This update covers 10 crystals of four elements, with the formation energy and density of states near the Fermi level of each calculated with r2SCAN in VASP.

| crystal | formation energy (eV/atom) | DOS within 0.2 eV of the Fermi level (states/eV per atom) |
|---|---|---|
| CdSnTeS (R3m) | −0.398 | 0.05 |
| Cs2CuPBr6 (P4/mmm) | −1.125 | 0.16 |
| Al2Ga2SbN3 (Cm) | −0.493 | 0.16 |
| HfTiNbC3 (I4mm) | −0.973 | 0.24 |
| La2HfTe2N2 (P-6m2) | −1.209 | 0.34 |
| Sr2TiIrO6 (P4/mmm) | −2.659 | 0.37 |
| Zr2AlRh4Sb (R-3m) | −0.902 | 0.38 |
| TiMoSi3Ge (Amm2) | −0.320 | 0.39 |
| TiRuCN (P6_3mc) | −0.411 | 0.42 |
| TiPdPt2Si4 (Pm) | −0.585 | 0.51 |

None of the other crystals reaches the density of states near the Fermi level of TiPdPt2Si4, which is 0.51 states/eV per atom, and none goes below that of CdSnTeS, which is 0.05 states/eV per atom. Knowing the formation energy of a crystal in this table tells us little about its density of states near the Fermi level. Splitting the table, we find a mean density of states near the Fermi level of 0.39 states/eV per atom for the 5 crystals that contain titanium and 0.22 states/eV per atom for the others.